This table lists the maximum atomic spin moment and ionisation energy of 8 films that contain manganese, as calculated with PBE in VASP.

| crystal | crystal structure | film | max. spin moment of an atom (μB) | ionisation energy (eV) |
|---|---|---|---|---|
| Ba2MnO3(001) | C2/c | 6.3 Å | 4.106 | 2.080 |
| Mn2HgS3(100) | Imm2 | 8.1 Å | 4.309 | 4.657 |
| RbMnBr3(10-10) | P6_3/mmc | 19.8 Å | 4.410 | 4.720 |
| MnCdSe2(11-20) | R3m | 6.4 Å | 4.308 | 4.761 |
| MgMnS2(010) | Cm | 7.3 Å | 4.283 | 5.087 |
| MnCdTe2(11-20) | P-3m1 | 4.2 Å | 4.283 | 5.160 |
| MnMoO4(001) | P2/c | 7.5 Å | 4.321 | 5.492 |
| NaMnF4(001) | P2_1/c | 11.2 Å | 3.692 | 6.609 |

Of all entries, RbMnBr3(10-10) has the largest maximum atomic spin moment, at 4.410 μB, and NaMnF4(001) the smallest, at 3.692 μB. There is no clear link between ionisation energy and maximum atomic spin moment among these crystals.